Here are 21 crystals of space group P-6m2. We calculated their density of states near the Fermi level and volume per atom with PBE, using ABINIT 10.8.3.

| crystal | DOS within 0.2 eV of the Fermi level (states/eV per atom) | volume per atom (Å³) |
|---|---|---|
| NiRu2Mo | 1.42 | 13.74 |
| NiPtRu2 | 1.36 | 13.67 |
| NiIrRu2 | 1.13 | 13.39 |
| CoNiRu2 | 1.11 | 12.45 |
| Li2Y2MgSn | 0.93 | 24.49 |
| NbVC2 | 0.61 | 12.04 |
| KAgMo2C2 | 0.61 | 15.85 |
| InAgPCl | 0.54 | 26.47 |
| TiNbSi2 | 0.49 | 15.63 |
| Ti4ZnPbC2 | 0.49 | 14.89 |
| Ti4ZnGeC2 | 0.48 | 13.71 |
| TaVC2 | 0.48 | 10.15 |
| AgSn3 | 0.47 | 25.38 |
| TiWSi2 | 0.44 | 15.02 |
| In3Ag | 0.43 | 24.57 |
| TiWPC | 0.42 | 12.57 |
| Ta2W3N5 | 0.35 | 10.58 |
| HfWN2 | 0.28 | 10.96 |
| In2CO | 0.14 | 15.98 |
| Ga2CO | 0.10 | 12.04 |
| Sc2CO | 0.06 | 14.14 |

The volume per atom runs from 10.15 Å³ for TaVC2 up to 26.47 Å³ for InAgPCl. What about the volume per atom and the density of states near the Fermi level? In this table I don't see a clear link between them. There are 4 crystals here that contain silver. On average their volume per atom is 23.07 Å³, against 13.85 Å³ for the remaining ones.